Here are 7 films with (101) faces with their density of states near the Fermi level and mean nearest-neighbour distance, all calculated with PBEsol in VASP.

\begin{tabular}{lrrrr}
\hline
crystal & crystal structure & film & DOS within 0.2 eV of the Fermi level (states/eV per atom) & mean nearest-neighbour distance (Å) \\
\hline
NiMo(101) & P4/mmm & 10.7 Å & 1.000 & 2.560 \\
Zr2Au(101) & I4/mmm & 15.7 Å & 0.721 & 2.925 \\
BaNi2As2(101) & I4/mmm & 11.6 Å & 0.697 & 2.484 \\
NiSi(101) & P4/mmm & 10.1 Å & 0.402 & 2.396 \\
WMoSi4(101) & P4/mmm & 11.9 Å & 0.432 & 2.553 \\
TlCu2S2(101) & I4/mmm & 7.1 Å & 0.448 & 2.406 \\
SrNi2Ge2(101) & I4/mmm & 11.5 Å & 0.668 & 2.445 \\
\hline
\end{tabular}

Zr2Au(101) has the largest mean nearest-neighbour distance in the table, 2.925 Å, and NiSi(101) the smallest, 2.396 Å. As a rule, though not a strict one, a crystal with a larger mean nearest-neighbour distance also has a higher density of states near the Fermi level. WMoSi4(101) and SrNi2Ge2(101) go against this: WMoSi4(101) has the larger mean nearest-neighbour distance (2.553 Å against 2.445 Å), yet its density of states near the Fermi level is lower, 0.432 states/eV per atom against 0.668 states/eV per atom. Nearly the same mean nearest-neighbour distance, 2.560 Å for NiMo(101) and 2.553 Å for WMoSi4(101), comes here with clearly different values of density of states near the Fermi level: 1.000 states/eV per atom and 0.432 states/eV per atom.